## Values of lattice parameter c, transverse speed of sound and lattice parameter b calculated for crystals of space group Ama2 that contain sulfur

Listed below are the lattice parameter c, transverse speed of sound and lattice parameter b of 6 crystals of space group Ama2 that contain sulfur, as calculated with PET-MAD-S 1.6 using UPET.

```
crystal     c (Å)  transverse speed of sound (km/s)  b (Å)
Ga2CdS4    10.560                             2.296   7.83
Mg2AlAgS4  11.387                             2.630   7.85
ZnCu2PbS4  10.529                             1.950   8.09
GaInCdS4   10.369                             2.113   8.18
SnPb2S4     7.456                             1.336  10.32
Ba2SnS4     7.633                             1.953  10.83
```

The transverse speed of sound ranges from 1.336 km/s for SnPb2S4 to 2.630 km/s for Mg2AlAgS4. The transverse speeds of sound and lattice parameters c in the table are broadly correlated: crystals with a higher transverse speed of sound mostly show a larger lattice parameter c. One deviation from the trend is found when GaInCdS4 is compared with ZnCu2PbS4: with a higher transverse speed of sound (2.113 km/s against 1.950 km/s), GaInCdS4 nevertheless has a lattice parameter c that is smaller (10.369 Å against 10.529 Å).